### Calculated band gaps, crystals that contain tellurium

This entry records the band gaps of 12 crystals that contain tellurium. The values came from rSCAN calculations run in GPAW. The calculations started from structures already relaxed with LDA. The mean atomic mass was added from the formula and did not come from the calculations.

| crystal | structure | band gap (eV) | mean atomic mass (u) |
|---|---|---|---|
| Ba2SbPTe6 | Fm-3m | 0.00 | 119.3 |
| CdHgTeS | R3m | 0.00 | 118.2 |
| ZnCdHg2Te2S2 | P3m1 | 0.00 | 112.3 |
| CdHgTeS | P3m1 | 0.00 | 118.2 |
| ZnHgTeS | P3m1 | 0.21 | 106.4 |
| Cd3TeS2 | P3m1 | 0.33 | 88.2 |
| HgPbTeS | R3m | 0.37 | 141.9 |
| ZnCdTeSe | Pmm2 | 1.19 | 96.1 |
| In2CdTe4 | I-4 | 1.30 | 121.8 |
| CdTe | zinc blende | 1.31 | 120.0 |
| Ga2CdTe4 | I-4 | 1.38 | 108.9 |
| ZnCdTe2 | P-4m2 | 1.54 | 108.2 |

The band gap and the mean atomic mass did not follow each other in any clear way here. For the 6 crystals that contain sulfur, the mean band gap came to 0.15 eV. For the remaining crystals it came to 1.12 eV.